## Calculated minimum direct gap, mean nearest-neighbour distance, ionisation energy and electron affinity of films with (010) faces

The table below gives the minimum direct gap, mean nearest-neighbour distance, ionisation energy and electron affinity of 9 films with (010) faces, as calculated with PBEsol in the unnamed code.

| crystal | crystal structure | film | minimum direct gap (eV) | mean nearest-neighbour distance (Å) | ionisation energy (eV) | electron affinity (eV) |
|---|---|---|---|---|---|---|
| Ga3In3Sb2As4(010) | Cm | 19.2 Å | 0.273 | 2.536 | 4.548 | 4.27 |
| In2Ag3BiO6(010) | C2/m | 10.2 Å | 1.668 | 2.078 | 5.146 | 3.57 |
| PbO2(010) | – | 15 Å, O at the surface | 0.267 | 2.128 | 7.319 | 7.15 |
| CsCN(010) | Amm2 | 8.6 Å | 4.756 | 1.850 | 5.668 | 1.36 |
| K2BiSbTe4(010) | C2/m | 8.9 Å | 1.285 | 3.017 | 4.396 | 3.20 |
| NaInI2(010) | – | 12 Å, Na at the surface | 1.411 | 3.170 | 4.110 | 2.75 |
| ZnCd3Ge4N8(010) | – | 14 Å, Zn at the surface | 1.050 | 1.915 | 6.155 | 5.11 |
| RuAs2(010) | Pnnm | 15.4 Å | 0.328 | 2.409 | 5.018 | 4.84 |
| AlGaAsP(010) | Cm | 17.7 Å | 1.434 | 2.374 | 5.310 | 4.41 |

Where the mean nearest-neighbour distance is larger, the ionisation energy is mostly lower. Against this tendency, PbO2(010) has a larger mean nearest-neighbour distance than CsCN(010) (2.128 Å against 1.850 Å) and still a higher ionisation energy (7.319 eV against 5.668 eV). The mean ionisation energy is 4.601 eV among the 3 crystals that contain indium and 5.644 eV among the others. The ionisation energy ranges from 4.110 eV for NaInI2(010) to 7.319 eV for PbO2(010).